**Current results on ionisation energy, electron affinity and band gap for single layers**

I have now computed ionisation energy, electron affinity and band gap for 9 single layers with PBE+SOC, running GPAW 26.7.0, and the results are collected in the following table. The starting point was a set of structures relaxed earlier with PBE.

| crystal | ionisation energy (eV) | electron affinity (eV) | band gap (eV) |
|---|---|---|---|
| Sb2Te3 | 4.959 | 4.609 | 0.3 |
| WMoSe4 | 5.052 | 3.779 | 1.3 |
| WMoSe2S2 | 5.315 | 3.925 | 1.4 |
| Sb2Se3 | 5.478 | 5.053 | 0.4 |
| WMoS4 | 5.705 | 4.167 | 1.5 |
| VReMo2S8 | 5.756 | 4.458 | 1.3 |
| GeSnSe4 | 5.821 | 5.538 | 0.3 |
| Sb2S3 | 5.903 | 5.293 | 0.6 |
| V3ReS8 | 5.977 | 5.798 | 0.2 |

WMoS4 comes out with the largest band gap in the table, 1.5 eV, while the smallest band gap, 0.2 eV, belongs to V3ReS8. Broadly, a crystal with a larger electron affinity has a smaller band gap in these results. I note an exception in WMoS4 compared with WMoSe4: its electron affinity is larger (4.167 eV versus 3.779 eV), while its band gap is larger (1.5 eV versus 1.3 eV). Another exception comes from Sb2S3 and Sb2Te3. Although Sb2S3 has the larger electron affinity of the two (5.293 eV versus 4.609 eV), its band gap (0.6 eV) is larger than that of Sb2Te3 (0.3 eV). Averaged over the 4 crystals that contain molybdenum, the band gap is 1.4 eV. For the rest it is 0.4 eV.